# Density and elastic constant C12 of crystals that contain sodium

The table below lists the density and elastic constant C12 of 6 crystals that contain sodium, calculated with PET-OMAD-S in UPET.

```
crystal            density (g/cm³)  C12 (GPa)
Na2WSnO6 (R-3)               6.271       91.9
NaGaTeSe (P4/mmm)            5.273       68.3
NaPN2 (I-42d)                3.142       37.2
NaAsSe2 (R3m)                4.609       29.9
Na3LiCl4 (P-43m)             1.685       17.7
Na3SbSe4 (I-43m)             4.144       13.6
```

The highest density here is that of Na2WSnO6, 6.271 g/cm³, and the lowest is found for Na3LiCl4, 1.685 g/cm³. As the elastic constant C12 becomes higher, the density mostly becomes higher too, with some exceptions. Compare NaPN2 with NaAsSe2: NaPN2 has the higher elastic constant C12 (37.2 GPa against 29.9 GPa) but the lower density (3.142 g/cm³ against 4.609 g/cm³).